Listed here are change in volume per atom, distance to the site's neighbours and density of states near the Fermi level for 7 point defects in crystals that contain tungsten. The values were obtained from calculations with r2SCAN in the unnamed plane-wave code.

```
crystal  crystal structure                      defect  change in volume (%)  mean distance to neighbours (Å)  DOS within 0.4 eV of the Fermi level (states/eV per atom)
Ta15W                Pm-3m  Zr-doped, cell of 32 atoms                 0.707                            2.944                                                       1.22
W                      bcc  Pd-doped, cell of 32 atoms                -0.104                            2.772                                                       0.48
WSi2                I4/mmm  Ca-doped, cell of 27 atoms                 3.510                            2.721                                                       0.18
ReW6                  C2/m                     4.17% V                -0.636                            2.705                                                       0.55
TaWO4                 Cmmm                    6.25% Br                 5.615                            2.491                                                       0.42
WB3                   R-3m                       25% V                -1.720                            2.296                                                       0.10
WN                 WC type                     5.56% B                 0.452                            2.197                                                       0.46
```

TaWO4 with 6.25% Br shows the largest change in volume per atom of the table and WB3 with 25% V the smallest. The change in volume per atom and the distance to the site's neighbours do not appear to be related in any clear way here.